A comparison of mean nearest-neighbour distance and density for crystals of space group P-31m

For this report, the mean nearest-neighbour distance and density of 11 crystals of space group P-31m were calculated with PET-MAD-S 1.6 using UPET, and the results are collected in the following table. It should be said that the mean atomic mass does not come from the calculations but simply from the formula of each crystal.

| crystal | mean nearest-neighbour distance (Å) | mean atomic mass (u) | density (g/cm³) |
|---|---|---|---|
| Zr10ZnCdPb6 | 2.9164 | 129.6 | 9.584 |
| Zr10AlGaSb6 | 2.8699 | 96.6 | 7.533 |
| SrBi2O6 | 2.1623 | 66.8 | 6.930 |
| PbAs2O6 | 1.9210 | 50.3 | 6.551 |
| Nb2PbO6 | 2.0543 | 54.3 | 6.200 |
| PdAs2O6 | 1.8817 | 39.1 | 6.163 |
| CdAs2O6 | 1.8884 | 39.8 | 5.969 |
| BaSb2O6 | 2.0821 | 53.0 | 5.540 |
| Zr10Al6O | 2.6355 | 64.1 | 5.461 |
| SrSb2O6 | 2.0613 | 47.5 | 5.402 |
| SrAs2O6 | 1.9154 | 37.1 | 4.933 |

Of all the crystals in the table, Zr10ZnCdPb6 has the highest density at 9.584 g/cm³, while SrAs2O6 has the lowest density at 4.933 g/cm³. In most cases, the crystals with a higher mean atomic mass are also the ones whose density is higher, so the two properties tend to rise together. An example that breaks the trend is Zr10Al6O, whose mean atomic mass of 64.1 u is higher than the 50.3 u of PbAs2O6, but whose density of 5.461 g/cm³ is lower than the 6.551 g/cm³ of PbAs2O6. Density is the mean atomic mass divided by the volume per atom, so heavier atoms can be offset by a larger volume. This is what happens for Zr10Al6O: its volume per atom is 19.499 Å³, compared with 12.760 Å³ for PbAs2O6, which makes it the less dense of the two even though its atoms are heavier. Likewise, when BaSb2O6 is compared with PdAs2O6, the mean atomic mass is higher for BaSb2O6 (53.0 u rather than 39.1 u), and yet its density is lower (5.540 g/cm³ rather than 6.163 g/cm³). It may seem surprising that BaSb2O6 is less dense than PdAs2O6 even though its atoms are heavier. The explanation is that each atom of BaSb2O6 occupies 15.879 Å³, against 10.545 Å³ for PdAs2O6, and since density is mean atomic mass over volume per atom, the extra space more than makes up for the heavier atoms. Moving down the group in SrAs2O6 4.933 g/cm³, SrSb2O6 5.402 g/cm³, SrBi2O6 6.930 g/cm³, where only one element is varied, the density becomes larger with each step.